**Outward shift of the neighbours, defect formation energy and maximum shift of a host atom across a set of point defects in crystals that contain zinc**

For 10 point defects in crystals that contain zinc, we calculated the outward shift of the neighbours, defect formation energy and maximum shift of a host atom with PET-OMat-S+D3(BJ) in UPET 0.3.1, and the results are listed in the table.

| crystal | crystal structure | defect | mean outward shift of neighbours (Å) | defect formation energy (eV) | max. shift of a host atom (Å) |
|---|---|---|---|---|---|
| Zn2TeSe | P-4m2 | Zn-on-Te antisite, cell of 32 atoms | -0.24 | 2.7 | 0.759 |
| Zn3CdS4 | P3m1 | S vacancy (site 1 of 4), cell of 31 atoms | -0.21 | 4.0 | 0.704 |
| ZnO | wurtzite | O vacancy, cell of 35 atoms | -0.21 | 0.9 | 0.241 |
| ZnHgS2 | Cm | Zn vacancy, +0.5% biaxial strain in the (10-10) plane, cell of 31 atoms | -0.07 | 3.4 | 0.258 |
| Zn2In2CdO6 | R3m | Zn-on-In antisite (5-fold site), cell of 44 atoms | -0.04 | 0.8 | 0.090 |
| ZrZnO3 | R3c | Zr-on-Zn antisite, cell of 40 atoms | 0.02 | -2.0 | 0.089 |
| ZnGeP2 | I-42d | Ge-on-P antisite, cell of 32 atoms | 0.06 | 1.3 | 0.150 |
| Mg3ZnS4 | Pm-3m | Zn vacancy, cell of 31 atoms | 0.14 | 2.6 | 0.144 |
| ZnCdO2 | P3m1 | Cd-on-Zn antisite (site 2 of 3), cell of 36 atoms | 0.19 | 0.7 | 0.207 |
| MgZn2CdO4 | Pm | Mg vacancy, cell of 31 atoms | 0.42 | 8.1 | 0.968 |

Of all the crystals listed, the Mg vacancy in MgZn2CdO4 has the highest defect formation energy (8.1 eV) and the Zr-on-Zn antisite in ZrZnO3 the lowest (-2.0 eV). On the whole, maximum shift of a host atom and defect formation energy move in the same direction here. Crystals with a larger maximum shift of a host atom mostly show a higher defect formation energy. A counterexample is the O vacancy in ZnO, which has a larger maximum shift of a host atom than the Zn vacancy in Mg3ZnS4 (0.241 Å against 0.144 Å) and still a defect formation energy that is lower (0.9 eV against 2.6 eV). Each defect is taken as neutral, and any atom added or removed is exchanged with the pure element.